The table lists formation energy and mean nearest-neighbour distance for 10 crystals of three elements. All values were calculated with PBE in GPAW.

```
crystal,formation energy (eV/atom),mean nearest-neighbour distance (Å)
GaAlN2 (P-4m2),-0.8570,1.932
Si2Pb3C3 (P3m1),0.8554,2.139
ScAgF4 (R-3m),-2.8718,2.173
Al3BP4 (P-43m),-0.4228,2.180
Cu3Br4F2 (I4/mmm),-0.7009,2.204
Al3Ni2Cu3 (P-6m2),-0.2738,2.401
Zn4P2S (P4/mmm),-0.0086,2.492
CaCuP (P6_3/mmc),-0.8779,2.581
ZrNbSi4 (F222),-0.5559,2.610
Zr2TiAl (R-3m),-0.1722,2.940
```

No crystal here exceeds Zr2TiAl in mean nearest-neighbour distance, at 2.940 Å. None falls below GaAlN2, at 1.932 Å. There is no clear pattern between the formation energy and the mean nearest-neighbour distance in this data.